Electron affinity, minimum direct gap and ionisation energy of films with (110) faces that contain sulfur

This section reports calculated values of the electron affinity, minimum direct gap and ionisation energy for 9 films with (110) faces that contain sulfur. All calculations were carried out in VASP at the r2SCAN level. All calculations used structures that had previously been relaxed with PBE.

```
crystal,crystal structure,film,electron affinity (eV),minimum direct gap (eV),ionisation energy (eV)
CdBiS2Br(110),C2/m,7.8 Å,4.154,2.4,6.484
InAgS2(110),I-42d,8.4 Å,4.571,1.5,6.063
HfPtSe2S2(110),Imm2,15.8 Å,5.435,0.5,5.835
BaS(110),rock salt,9.1 Å,1.540,2.6,4.056
PbS(110),rock salt,4.2 Å,2.951,2.2,5.038
SnPb2S3(110),I4/mmm,11.9 Å,3.065,1.4,4.489
Si5Te2S8(110),–,"10 Å, Te at the surface",4.158,1.9,6.041
TiSnS4(110),Imma,10.2 Å,5.426,1.1,6.523
ZnS(110),zinc blende,5.8 Å,3.389,2.9,6.298
```

The data suggest an inverse link between electron affinity and minimum direct gap, in the sense that a smaller minimum direct gap is mostly found together with a larger electron affinity. A counterexample is provided by CdBiS2Br(110) and SnPb2S3(110). The former has the larger electron affinity, 4.154 eV as opposed to 3.065 eV, but the larger minimum direct gap, 2.4 eV as opposed to 1.4 eV. Of all crystals listed, HfPtSe2S2(110) shows the largest electron affinity (5.435 eV). At the other end of the range stands BaS(110), with 1.540 eV.